This table collects calculated values for 9 crystals of three elements. The properties shown are elastic constant C11, elastic constant C12 and volume per atom, and every value comes from PBEsol calculations in the unnamed code.

| crystal | structure | C11 (GPa) | C12 (GPa) | volume per atom (Å³) |
|---|---|---|---|---|
| In3AsP2 | I-4m2 | 110.3 | 29.11 | 26.3 |
| Cd5Se2S3 | I-4m2 | 85.8 | 36.07 | 26.0 |
| Sc5GeTe4 | I4/m | 138.2 | 41.36 | 23.7 |
| Zn2TeS | P3m1 | 96.8 | 42.70 | 23.4 |
| Ge3Sn2C | P3m1 | 118.8 | 45.69 | 22.3 |
| Ba3Sc2O6 | I4/mmm | 159.3 | 97.30 | 16.3 |
| YGaO3 | P6_3cm | 232.9 | 109.03 | 12.2 |
| VWC2 | R3m | 309.9 | 201.18 | 11.9 |
| LiOsO3 | R-3c | 337.4 | 123.12 | 9.7 |

There is a tendency in the table: where the elastic constant C12 is higher, the volume per atom is usually smaller. It is a tendency, not a strict law, so some crystals may not follow it. VWC2 does not follow this pattern. Its elastic constant C12 of 201.18 GPa is higher than the 123.12 GPa of LiOsO3, yet its volume per atom, 11.9 Å³, is larger than that of LiOsO3 (9.7 Å³). The volume per atom spans a range from 9.7 Å³ for LiOsO3 up to 26.3 Å³ for In3AsP2. These are the smallest and largest values in the table.